The table below lists 14 crystals of space group R3 that contain oxygen together with their bulk modulus, lattice parameter c and minimum direct gap, all of which were calculated with r2SCAN in the unnamed code.

```json
[
  {"crystal": "Mg2Zn3CdO6", "bulk modulus (GPa)": 131, "c (Å)": 15.6716, "minimum direct gap (eV)": 1.7},
  {"crystal": "MgZnSn2O6", "bulk modulus (GPa)": 164, "c (Å)": 14.0998, "minimum direct gap (eV)": 2.8},
  {"crystal": "Sc2AlBiO6", "bulk modulus (GPa)": 174, "c (Å)": 14.4274, "minimum direct gap (eV)": 2.9},
  {"crystal": "LuScAlBiO6", "bulk modulus (GPa)": 164, "c (Å)": 13.9499, "minimum direct gap (eV)": 3.0},
  {"crystal": "Ga3InO6", "bulk modulus (GPa)": 212, "c (Å)": 13.6857, "minimum direct gap (eV)": 3.1},
  {"crystal": "Al3BiO6", "bulk modulus (GPa)": 196, "c (Å)": 13.3906, "minimum direct gap (eV)": 3.3},
  {"crystal": "YAlGaInO6", "bulk modulus (GPa)": 171, "c (Å)": 13.2774, "minimum direct gap (eV)": 3.6},
  {"crystal": "MgZnGe2O6", "bulk modulus (GPa)": 189, "c (Å)": 13.8189, "minimum direct gap (eV)": 3.9},
  {"crystal": "Mg2SiSnO6", "bulk modulus (GPa)": 176, "c (Å)": 13.6255, "minimum direct gap (eV)": 4.5},
  {"crystal": "La4Y2O9", "bulk modulus (GPa)": 127, "c (Å)": 18.1224, "minimum direct gap (eV)": 4.5},
  {"crystal": "LaSc2AlO6", "bulk modulus (GPa)": 170, "c (Å)": 14.3237, "minimum direct gap (eV)": 4.9},
  {"crystal": "MgHf2ZnO6", "bulk modulus (GPa)": 166, "c (Å)": 14.0942, "minimum direct gap (eV)": 5.2},
  {"crystal": "MgHfAl2O6", "bulk modulus (GPa)": 195, "c (Å)": 13.2678, "minimum direct gap (eV)": 5.9},
  {"crystal": "ScAl3O6", "bulk modulus (GPa)": 228, "c (Å)": 13.2224, "minimum direct gap (eV)": 5.9}
]
```

If we order the crystals by bulk modulus, we see that those with a higher bulk modulus mostly have a smaller lattice parameter c, though not in every case. Sc2AlBiO6 and LuScAlBiO6 run against this tendency. Sc2AlBiO6 has the higher bulk modulus (174 GPa against 164 GPa), while its lattice parameter c of 14.4274 Å is larger than the 13.9499 Å of LuScAlBiO6. The bulk modulus ranges from 127 GPa for La4Y2O9 up to 228 GPa for ScAl3O6, so these two crystals mark the lowest and the highest bulk modulus in the table.

Whether all of these crystals can be made is not something calculations of this kind can show, and a number of them exist only on paper.